The table lists electron affinity, ionisation energy and minimum direct gap for 13 films with (001) faces that contain silicon. All values were calculated with HSE06@PBE in GPAW 26.7.0. The structures used here had earlier been relaxed with PBEsol.

| crystal | crystal structure | film | electron affinity (eV) | ionisation energy (eV) | minimum direct gap (eV) |
|---|---|---|---|---|---|
| SiO2(001) | P4_32_12 | 7.0 Å | 3.971 | 9.45 | 5.499 |
| Al2SiO5(001) | Cmcm | 13.6 Å | 2.342 | 9.20 | 6.890 |
| ZrSiO4(001) | I4_1/a | 13.1 Å | 2.449 | 8.72 | 6.344 |
| Si2GeN4(001) | P2_1/m | 13.6 Å | 3.585 | 8.04 | 4.484 |
| SiGeO4(001) | P-42_1m | 11.1 Å | 5.040 | 7.82 | 2.784 |
| Al2Si2O7(001) | C2/c | 4.4 Å | 2.096 | 7.67 | 5.571 |
| Zr3Si3S4O8(001) | – | 8 Å, S at the surface | 4.058 | 6.48 | 2.888 |
| Si(001) | C2/m | 4.7 Å, H-capped | 3.083 | 5.69 | 2.824 |
| SiGe4(001) | C2/m | 8.5 Å, H-capped | 3.181 | 5.21 | 2.178 |
| Zr5Si5Se4O16(001) | – | 13 Å, Se at the surface | 3.646 | 5.02 | 1.816 |
| SiGe(001) | C2/m | 20.1 Å, H-capped | 3.547 | 4.93 | 1.653 |
| BaSiN2(001) | Cmce | 7.6 Å | 1.087 | 3.92 | 2.997 |
| SrCaSi(001) | Pnma | 18.0 Å | 2.018 | 2.66 | 0.650 |

On the whole, minimum direct gap follows ionisation energy: where the ionisation energy is higher, the minimum direct gap tends to be larger. SiGeO4(001) and BaSiN2(001) go against this: SiGeO4(001) has the higher ionisation energy of the two (7.82 eV against 3.92 eV), yet its minimum direct gap is smaller, 2.784 eV against 2.997 eV. Similar ionisation energies (7.82 eV for SiGeO4(001), 7.67 eV for Al2Si2O7(001)) do not bring similar minimum direct gaps here: 2.784 eV against 5.571 eV. Averaged over the 7 crystals that contain oxygen, the ionisation energy is 7.77 eV. The remaining crystals average 5.08 eV. SiO2(001) and SrCaSi(001) mark the two ends of the range in ionisation energy, with 9.45 eV and 2.66 eV.